The gap between filled and empty levels and maximum atomic spin moment given here for 8 point defects in crystals that contain bismuth are results of PBE calculations run in GPAW. The structures were not relaxed with the method used here but with PBEsol.

\begin{tabular}{lrrrr}
\hline
crystal & crystal structure & defect & gap between filled and empty levels (eV) & max. spin moment of an atom (μB) \\
\hline
AlFeBi2O6 & R3 & Bi vacancy (site 2 of 2), cell of 39 atoms & 0.00 & 3.643 \\
BiFeO3 & R3c & Pb-doped, cell of 30 atoms & 0.00 & 3.585 \\
Si3Bi4O12 & I-43d & Si-on-Bi antisite, cell of 38 atoms & 1.67 & 0.326 \\
YCd2BiBr2O4 & Pm & 25\% S & 0.16 & 0.292 \\
Al4Bi2O9 & Pbam & Bi vacancy, cell of 29 atoms & 0.00 & 0.291 \\
ScGaBi2O6 & R3 & Pb-doped, cell of 40 atoms & 0.18 & 0.177 \\
TiPbBi2O6 & R3 & Li interstitial, cell of 31 atoms & 0.23 & 0.117 \\
BiSb3Se6 & – & Se vacancy (site 4 of 6), sheet, cell of 19 atoms & 0.00 & 0.000 \\
\hline
\end{tabular}

The maximum atomic spin moment and the gap between filled and empty levels appear unrelated across these crystals.